Exercise: electron affinity and mean nearest-neighbour distance of films with (100) faces that contain phosphorus

This exercise uses calculated data for 10 films with (100) faces that contain phosphorus. The table gives electron affinity and mean nearest-neighbour distance, obtained with r2SCAN in the unnamed plane-wave code.

| crystal | crystal structure | film | electron affinity (eV) | mean nearest-neighbour distance (Å) |
|---|---|---|---|---|
| La5As4P(100) | Immm | 8.6 Å | 3.07 | 2.916 |
| In3SbAsP(100) | Imm2 | 8.7 Å | 3.99 | 2.621 |
| Sr2ZnAsP(100) | Cmc2_1 | 8.4 Å | 2.32 | 2.615 |
| AlGa4As3P2(100) | I-4m2 | 7.9 Å | 4.03 | 2.376 |
| Al3In2P5(100) | Imm2 | 8.0 Å | 3.96 | 2.375 |
| Al5As2P3(100) | Imm2 | 7.9 Å | 4.17 | 2.352 |
| Ag3PSe4(100) | Pmn2_1 | 3.9 Å | 3.99 | 2.346 |
| BeCdSn2P4(100) | I-4 | 11.3 Å | 3.96 | 2.323 |
| CoP2(100) | P2_1/c | 10.1 Å | 5.18 | 2.170 |
| AlBP2(100) | C2/m | 5.9 Å | 4.83 | 1.999 |

For CoP2(100) the electron affinity is 5.18 eV, the largest value in the table. For Sr2ZnAsP(100) it is 2.32 eV, the smallest value. Next we compare the electron affinity with the mean nearest-neighbour distance. Crystals with a larger electron affinity mostly have a smaller mean nearest-neighbour distance.

An example against the trend is AlGa4As3P2(100) compared with BeCdSn2P4(100). With 4.03 eV against 3.96 eV, AlGa4As3P2(100) has the larger electron affinity. Its mean nearest-neighbour distance, however, is larger: 2.376 Å against 2.323 Å. Some crystals here contain arsenic, namely 5 of them. Their electron affinity averages 3.52 eV. The rest average 4.38 eV.